The table below lists the Poisson's ratio, Grüneisen parameter, entropy at 298 K and elastic constant C11 I have calculated so far for 11 crystals of two elements, using PBEsol in VASP 6.6.1.

```
crystal,structure,Poisson's ratio,Grüneisen parameter at 300 K,entropy at 298 K (J/(K·mol of atoms)),C11 (GPa)
Ca2Si,antifluorite,0.232,1.208,31.86,85.26
V2In,I4/mmm,0.244,1.508,29.62,248.21
V3As,Pm-3n,0.268,1.647,23.75,392.23
RbCl,rock salt,0.284,1.603,47.53,39.37
Ca2N,R-3m,0.311,0.670,24.71,105.16
TaPd,P4/mmm,0.334,2.180,37.06,416.85
NiCu3,P-6m2,0.337,2.003,30.27,287.80
Ti3Pt,Pm-3n,0.337,1.806,31.77,277.07
PbF2,fluorite,0.359,2.610,36.88,113.20
CuPd,CsCl type,0.369,2.174,34.47,208.79
InPd3,Cu3Au type,0.371,2.399,38.33,205.79
```

Broadly, a crystal with a larger Grüneisen parameter also has a higher Poisson's ratio in these results. I note an exception in V2In compared with Ca2N: its Grüneisen parameter is larger (1.508 versus 0.670), while its Poisson's ratio is lower (0.244 versus 0.311). For the 3 entries that contain palladium, I get a mean Poisson's ratio of 0.358. The other crystals give a mean of 0.296.